Calculations with rVV10 in the unnamed code yielded the distance to the site's neighbours and change in volume per atom of 7 point defects in crystals that contain silicon, which are listed below.

```
crystal  crystal structure                      defect  mean distance to neighbours (Å)  change in volume (%)
SiSnS4               P-4m2  Br-doped, cell of 24 atoms                           2.4778                  2.65
InSiTe3              P-31m  Bi-doped, cell of 30 atoms                           2.7069                 -0.47
SiSe2                 Ibam  In-doped, cell of 48 atoms                           2.6276                  0.59
SiS2                P2_1/c  Sn-doped, cell of 36 atoms                           2.4405                  2.13
SiTe2            CdI2 type  Sb-doped, cell of 54 atoms                           2.7732                 -0.27
YSiTe3               P-31m  Cl-doped, cell of 30 atoms                           2.7255                 -1.18
NiSi2             fluorite  Bi-doped, cell of 48 atoms                           2.7905                  5.70
```

The change in volume per atom and the distance to the site's neighbours appear to be unrelated in this table. The distance to the site's neighbours ranges from 2.4405 Å for Sn-doped SiS2 to 2.7905 Å for Bi-doped NiSi2. For the 3 crystals that contain tellurium, the mean distance to the site's neighbours amounts to 2.7352 Å. The remaining crystals average 2.5841 Å.